## Band gap, density and mean nearest-neighbour distance of crystals that contain barium

The table lists the band gap, density and mean nearest-neighbour distance of 9 crystals that contain barium, calculated with LDA in GPAW. The mean atomic mass is not a calculated result. It follows directly from the chemical formula.

| crystal | structure | mean atomic mass (u) | band gap (eV) | density (g/cm³) | mean nearest-neighbour distance (Å) |
|---|---|---|---|---|---|
| Ba4ICl7 | Pm | 77.0 | 3.895 | 4.50 | 3.079 |
| BaPd | Cmcm | 121.9 | 0.000 | 7.21 | 2.986 |
| BaAuP | P6_3/mmc | 121.8 | 0.000 | 8.27 | 2.790 |
| BaZn2As2 | Pnma | 83.6 | 0.000 | 6.39 | 2.612 |
| BaCaPb2O6 | P4/mmm | 68.8 | 0.000 | 7.79 | 2.252 |
| BaSrZrSnO6 | Pmmm | 53.1 | 3.875 | 6.50 | 2.200 |
| BaCaHf2O6 | Pm | 63.0 | 3.401 | 7.62 | 2.131 |
| Ba2TaRuO6 | P4/mmm | 65.3 | 0.000 | 8.50 | 2.128 |
| BaSrZnMoO6 | F-43m | 48.2 | 2.083 | 6.52 | 2.089 |

No crystal in the table exceeds the mean nearest-neighbour distance of Ba4ICl7, which is 3.079 Å, and none falls below that of BaSrZnMoO6, which is 2.089 Å. There is a general tendency for the mean atomic mass to be higher where the mean nearest-neighbour distance is larger. The tendency does not hold for Ba4ICl7 and BaAuP. The mean nearest-neighbour distance of Ba4ICl7, 3.079 Å, is larger than that of BaAuP, 2.790 Å, but its mean atomic mass, 77.0 u, is lower than the 121.8 u of BaAuP.